The table below gives the volume per atom, shortest interatomic distance and density of 6 crystals of the Cu3Au type, which I calculated with r2SCAN in the unnamed plane-wave code. I did not calculate the mean atomic mass. It follows from the chemical formula.

| crystal | volume per atom (Å³) | shortest distance (Å) | mean atomic mass (u) | density (g/cm³) |
|---|---|---|---|---|
| ScAl3 | 17.05 | 2.89 | 31.5 | 3.1 |
| La3In | 32.67 | 3.59 | 132.9 | 6.8 |
| AlNi3 | 10.96 | 2.49 | 50.8 | 7.7 |
| FeNi3 | 10.85 | 2.48 | 58.0 | 8.9 |
| Ni3Ge | 11.04 | 2.50 | 62.2 | 9.4 |
| Cu3Au | 13.02 | 2.64 | 96.9 | 12.4 |

- Of all entries, La3In shows the largest shortest interatomic distance (3.59 Å) and FeNi3 the smallest (2.48 Å).
- The order by shortest interatomic distance and the order by volume per atom agree for every crystal in the table.
- The 3 crystals that contain nickel have a mean shortest interatomic distance of 2.49 Å, against 3.04 Å for the others.